For 9 point defects in crystals that contain boron we computed the maximum shift of a host atom and maximum atomic spin moment with PBE in GPAW, and the results are collected in the table.

```
crystal   crystal structure                                             defect  max. shift of a host atom (Å)  max. spin moment of an atom (μB)
BP                        –                 B vacancy, sheet, cell of 31 atoms                           0.08                              0.11
GaBAs2                  R3m  Ga-on-As antisite (next to 1 B), cell of 28 atoms                           0.18                              0.01
B6As                   R-3m                       As vacancy, cell of 27 atoms                           0.23                              0.07
AlB2N3                   Cm          N vacancy (next to 1 B), cell of 29 atoms                           0.23                              0.09
B4SbP3                P-43m                        P vacancy, cell of 31 atoms                           0.23                              0.03
AlB4P5                   Cm          P vacancy (site 4 of 5), cell of 29 atoms                           0.40                              0.07
Ga3BAs4               P-43m                   H interstitial, cell of 33 atoms                           0.84                              0.22
BPO4                    I-4                        P vacancy, cell of 29 atoms                           0.87                              0.15
BaZnBO3F                P-6                        B vacancy, cell of 27 atoms                           1.21                              0.26
```

The B vacancy in BaZnBO3F has the largest maximum shift of a host atom in the table, at 1.21 Å, and the B vacancy in BP has the smallest maximum shift of a host atom, at 0.08 Å. Most crystals with a larger maximum atomic spin moment also show a larger maximum shift of a host atom, but this holds as a tendency rather than a rule. The tendency does not hold for the B vacancy in BP and the P vacancy in B4SbP3. The maximum atomic spin moment of the B vacancy in BP is larger, 0.11 μB compared with 0.03 μB, but its maximum shift of a host atom, 0.08 Å, is smaller than that of the P vacancy in B4SbP3, 0.23 Å.